Below are 6 crystals of space group R3m with their isotopically pure lattice thermal conductivity at 300 K and band gap, as calculated using the unnamed code with rVV10.

| crystal | lattice thermal conductivity at 300 K, single isotopes (W/(m K)) | band gap (eV) |
|---|---|---|
| InS | 9.4 | 0.355 |
| MoTe2 | 14.6 | 0.710 |
| MoSe2 | 28.4 | 0.796 |
| WTe2 | 14.5 | 0.852 |
| WSe2 | 32.3 | 0.948 |
| WS2 | 138.3 | 0.966 |

Of all entries, WS2 has the highest isotopically pure lattice thermal conductivity at 300 K at 138.3 W/(m K), while InS has the lowest at 9.4 W/(m K). Crystals with a larger band gap mostly have a higher isotopically pure lattice thermal conductivity at 300 K as well, though not in every case. Against the tendency, WTe2 shows a larger band gap than MoTe2 (0.852 eV vs. 0.710 eV), while its isotopically pure lattice thermal conductivity at 300 K is lower (14.5 W/(m K) vs. 14.6 W/(m K)). Each step in WS2 138.3 W/(m K), WSe2 32.3 W/(m K), WTe2 14.5 W/(m K) swaps one element for a heavier member of the same group, and each step lowers the isotopically pure lattice thermal conductivity at 300 K. With a band gap of 0.948 eV for WSe2 and 0.966 eV for WS2, the two are close in band gap. Their isotopically pure lattice thermal conductivities at 300 K, 32.3 W/(m K) and 138.3 W/(m K), are not.